Below you will find 10 crystals that contain potassium, each with its maximum zone-centre phonon frequency without LO shift, elastic constant C11, elastic constant C33 and elastic constant C13. These numbers were calculated, not measured: the method is PBEsol, and the program is CP2K 2026.2.

```
crystal	max. phonon at Γ, no LO shift (cm⁻¹)	C11 (GPa)	C33 (GPa)	C13 (GPa)
CsKIBr (P4mm)	92.77	20	13	3.87
KHBr2 (I4/mcm)	1104.67	28	17	6.56
KPO3 (R3m)	1234.82	45	18	5.06
KPb2Br5 (I4/mcm)	141.21	40	22	10.61
KHCl2 (I4/mcm)	1114.11	31	22	7.80
K5Sr2Bi3 (I4/mmm)	126.29	28	23	9.20
K3IBr2 (P-6m2)	155.91	20	31	8.29
K2SrC2O6 (R-3m)	1403.08	97	54	27.72
KCoO2 (R-3m)	561.58	288	249	72.35
KLaHf2O6 (P4/mmm)	770.78	344	375	103.36
```

There is a tendency here: a higher elastic constant C13 usually goes along with a higher elastic constant C11. Here is one case that does not fit: the elastic constant C13 is 9.20 GPa for K5Sr2Bi3 and 5.06 GPa for KPO3, while the elastic constant C11 is 28 GPa for K5Sr2Bi3 and 45 GPa for KPO3, so K5Sr2Bi3 has the lower elastic constant C11 of the two. We find the same kind of exception for K3IBr2 and KHBr2. With 8.29 GPa, K3IBr2 has the higher elastic constant C13, while KHBr2 has 6.56 GPa. The elastic constant C11 of K3IBr2, however, is lower: 20 GPa against 28 GPa for KHBr2. The crystals that contain oxygen, 4 in all, have a mean elastic constant C11 of 194 GPa, while the other crystals have a mean of 28 GPa.

Calculations of this kind say nothing about whether each of these crystals can be made, and some of them exist only on paper.